Table of elastic constant C13, elastic constant C12 and elastic constant C33 for crystals of three elements

The following table holds calculated elastic constant C13, elastic constant C12 and elastic constant C33 for 10 crystals of three elements. We run all calculations with PBEsol+D3 in SIESTA.

| crystal | structure | C13 (GPa) | C12 (GPa) | C33 (GPa) |
|---|---|---|---|---|
| AlAgO2 | R-3m | 67.34 | 79.88 | 522 |
| MgGeN2 | P3m1 | 60.87 | 94.47 | 279 |
| AlCuSe2 | R-3m | 37.23 | 30.44 | 261 |
| Al2SbAs | P3m1 | 32.57 | 43.61 | 135 |
| Zn2TeSe | P3m1 | 36.41 | 46.09 | 109 |
| AlGa2Sb3 | P3m1 | 28.17 | 34.34 | 109 |
| LiInS2 | R-3m | 28.27 | 34.98 | 88 |
| Mg4TeS3 | P3m1 | 39.87 | 45.45 | 75 |
| P2Te2Se | R-3m | 29.36 | 28.61 | 61 |
| GaIn3Se4 | P3m1 | 17.76 | 26.88 | 44 |

- The elastic constant C13 ranges from 17.76 GPa for GaIn3Se4 to 67.34 GPa for AlAgO2.
- As a rule, where the elastic constant C12 is higher, the elastic constant C13 is higher too.
- Compare Al2SbAs with AlCuSe2: Al2SbAs has the higher elastic constant C12, 43.61 GPa against 30.44 GPa, while its elastic constant C13 of 32.57 GPa is lower than the 37.23 GPa of AlCuSe2.
- The tendency also fails for AlGa2Sb3 and P2Te2Se. AlGa2Sb3 reaches a higher elastic constant C12 than P2Te2Se, 34.34 GPa against 28.61 GPa, and still ends up with a lower elastic constant C13: 28.17 GPa compared with 29.36 GPa.